## Films with (11-20) faces: minimum direct gap, electron affinity and ionisation energy

Here are minimum direct gap, electron affinity and ionisation energy for 15 films with (11-20) faces. Every value was calculated with r2SCAN, using the unnamed plane-wave code.

| crystal | crystal structure | film | minimum direct gap (eV) | electron affinity (eV) | ionisation energy (eV) |
|---|---|---|---|---|---|
| BaSrO2(11-20) | R-3m | 5.7 Å | 1.387 | 1.3 | 2.681 |
| CsCd4P3(11-20) | R-3m | 10.9 Å | 0.502 | 3.6 | 4.092 |
| LaY3O6(11-20) | P3m1 | 5.6 Å | 3.078 | 1.1 | 4.138 |
| Si3Ge(11-20) | R3m | 15.5 Å, H-capped | 1.042 | 3.6 | 4.659 |
| Si3Sn(11-20) | P3m1 | 8.0 Å, H-capped | 2.150 | 3.1 | 4.892 |
| InBPN(11-20) | P3m1 | 8.4 Å | 0.729 | 4.2 | 4.941 |
| SiC2(11-20) | P3m1 | 8.8 Å | 0.299 | 4.8 | 4.993 |
| BaNiO3(11-20) | P6_3mc | 8.4 Å | 1.075 | 4.2 | 5.180 |
| Ga4SbAsP2(11-20) | R3m | 6.1 Å | 0.551 | 4.8 | 5.284 |
| ZnInAsTe(11-20) | R3m | 4.3 Å | 2.148 | 3.4 | 5.436 |
| ZnInAsSe(11-20) | R3m | 8.3 Å | 1.657 | 3.9 | 5.540 |
| CdHgTeS(11-20) | R3m | 8.9 Å | 1.286 | 4.3 | 5.614 |
| InBiO3(11-20) | R3c | 11.7 Å | 2.786 | 3.4 | 6.196 |
| LiAlO2(11-20) | R-3m | 5.6 Å | 4.224 | 2.0 | 6.203 |
| Zn4SeS3(11-20) | P3m1 | 7.7 Å | 3.059 | 3.3 | 6.337 |

Crystals with a larger electron affinity mostly have a smaller minimum direct gap, though not in every case. Against the tendency, CdHgTeS(11-20) and CsCd4P3(11-20) stand the other way round in minimum direct gap: CdHgTeS(11-20) has the larger electron affinity (4.3 eV vs. 3.6 eV), but a minimum direct gap of 1.286 eV, which is larger than 0.502 eV. There is also a mismatch between InBiO3(11-20) and BaSrO2(11-20). With 3.4 eV, InBiO3(11-20) has a larger electron affinity than BaSrO2(11-20) at 1.3 eV, and still the minimum direct gap of InBiO3(11-20), 2.786 eV, is larger than the 1.387 eV found for BaSrO2(11-20). If you take the 3 crystals that contain phosphorus, their minimum direct gap averages 0.594 eV, while the rest come to 2.016 eV.